Here are 9 point defects in crystals that contain gallium. For each I give the change in volume per atom and distance to the site's neighbours as I calculated them at the PBE level with VASP.

```
crystal,crystal structure,defect,change in volume (%),mean distance to neighbours (Å)
Ga2InN3,P-3m1,"Sn-doped, cell of 24 atoms",1.53,2.265
GaInN2,P3m1,"Ge-doped, cell of 36 atoms",0.46,1.953
Al2Ga3N5,I-4m2,"Pb-doped, cell of 50 atoms",2.37,2.255
AlGa3In2Sb6,Cm,"Se-doped, cell of 24 atoms",-0.19,2.731
GaSb,wurtzite,5.56% Te,1.12,2.798
Ga2AsP,R3m,25% Si,1.09,2.455
ZnAlGaO4,R3m,25% N,3.17,1.834
Sc2GaN3,Immm,16.7% Si,20.27,2.730
MnGa4,Im-3m,"Mo-doped, cell of 30 atoms",2.38,2.516
```

Of all the crystals here, Sc2GaN3 with 16.7% Si has the largest change in volume per atom, 20.27 %, and Se-doped AlGa3In2Sb6 the smallest change in volume per atom, -0.19 %. I can't find any clear relation between change in volume per atom and distance to the site's neighbours in this table.